# Bulk modulus, maximum zone-centre phonon frequency without LO shift, entropy at 298 K and transverse speed of sound of crystals of the CsCl type

Calculations with PBEsol in Quantum ESPRESSO 7.5 gave bulk modulus, maximum zone-centre phonon frequency without LO shift, entropy at 298 K and transverse speed of sound for 10 crystals of the CsCl type. The results are listed below.

| crystal | bulk modulus (GPa) | max. phonon at Γ, no LO shift (cm⁻¹) | entropy at 298 K (J/(K·mol of atoms)) | transverse speed of sound (km/s) |
|---|---|---|---|---|
| FeSi | 260.3 | 328 | 19.4 | 4.263 |
| MnSi | 247.9 | 360 | 22.8 | 4.305 |
| AlRu | 221.8 | 323 | 25.4 | 3.793 |
| MgRh | 128.6 | 287 | 29.9 | 2.970 |
| HfRu | 215.5 | 171 | 33.9 | 2.729 |
| ReW | 357.8 | 93 | 38.9 | 2.688 |
| CaCd | 36.0 | 150 | 45.2 | 2.123 |
| CsCl | 18.6 | 93 | 51.0 | 1.615 |
| SrCd | 28.5 | 106 | 51.4 | 1.837 |
| RbI | 13.8 | 62 | 58.8 | 1.353 |

- A higher transverse speed of sound mostly goes with a higher maximum zone-centre phonon frequency without LO shift.
- Compare ReW and SrCd. For ReW, the transverse speed of sound is 2.688 km/s, for SrCd it is 1.837 km/s. So the transverse speed of sound of ReW is higher. But the maximum zone-centre phonon frequency without LO shift of ReW, 93 cm⁻¹, is lower than that of SrCd, 106 cm⁻¹.
- The maximum zone-centre phonon frequency without LO shift is highest for MnSi (360 cm⁻¹) and lowest for RbI (62 cm⁻¹).